We now look at 7 sulfur-doped crystals that contain selenium. Their density of states near the Fermi level and substitution energy, as given below, come from r2SCAN+D3(BJ) calculations carried out in VASP.

<table>
<tr><th>crystal</th><th>crystal structure</th><th>defect</th><th>DOS within 0.4 eV of the Fermi level (states/eV per atom)</th><th>substitution energy (eV)</th></tr>
<tr><td>HfTaSe4</td><td>P-3m1</td><td>S-doped, cell of 24 atoms</td><td>0.32</td><td>−0.564</td></tr>
<tr><td>Hf3WSe8</td><td>Pmm2</td><td>S-doped, cell of 24 atoms</td><td>0.32</td><td>−0.501</td></tr>
<tr><td>NbWMo2Se8</td><td>P-6m2</td><td>S-doped, cell of 36 atoms</td><td>0.22</td><td>−0.483</td></tr>
<tr><td>NbW2MoSe8</td><td>Pmm2</td><td>S-doped, cell of 24 atoms</td><td>0.26</td><td>−0.474</td></tr>
<tr><td>TiSe2</td><td>CdI2 type</td><td>S-doped, cell of 27 atoms</td><td>0.27</td><td>−0.399</td></tr>
<tr><td>TiPtTe2Se2</td><td>Pm</td><td>S-doped, cell of 24 atoms</td><td>0.26</td><td>−0.312</td></tr>
<tr><td>AuSe</td><td>C2/m</td><td>S-doped, cell of 24 atoms</td><td>0.12</td><td>−0.073</td></tr>
</table>

The highest substitution energy in the table belongs to S-doped AuSe (−0.073 eV). The lowest substitution energy belongs to S-doped HfTaSe4 (−0.564 eV). There is a general tendency for the density of states near the Fermi level to be lower in crystals whose substitution energy is higher. Not every pair follows this. Although S-doped TiSe2 has a higher substitution energy than S-doped NbWMo2Se8 (−0.399 eV against −0.483 eV), its density of states near the Fermi level is higher (0.27 states/eV per atom against 0.22 states/eV per atom). The defect energies are for neutral defects, with atoms exchanged with the pure elements.